## Calculated layer spacing, energy above the bulk, mean nearest-neighbour distance and work function for sheets that contain molybdenum

Calculated layer spacing, energy above the bulk, mean nearest-neighbour distance and work function for 7 sheets that contain molybdenum. Method LDA, program SIESTA 5.4.2.

```
crystal      form  layer spacing (Å)  energy above the bulk (J/m²)  mean nearest-neighbour distance (Å)  work function (eV)
MoTe2    2 layers               6.75                          0.33                                2.731               4.650
MoTeSe   3 layers               6.54                          0.37                                2.625               4.756
TaMoSe4  2 layers               6.18                          0.42                                2.550               5.759
TaMoS4   2 layers               5.88                          0.38                                2.406               6.159
NbMoS4   2 layers               5.88                          0.36                                2.406               6.312
ReMoS4   3 layers               5.95                          0.34                                2.374               4.713
VMoS4    2 layers               5.81                          0.37                                2.340               6.253
```

Where the mean nearest-neighbour distance is larger, the layer spacing is mostly larger too. TaMoS4 vs ReMoS4: the mean nearest-neighbour distance of TaMoS4 is larger (2.406 Å vs 2.374 Å), its layer spacing smaller (5.88 Å vs 5.95 Å). Contrary to the trend. Of all entries, MoTe2 has the largest mean nearest-neighbour distance and VMoS4 the smallest (2.731 Å and 2.340 Å).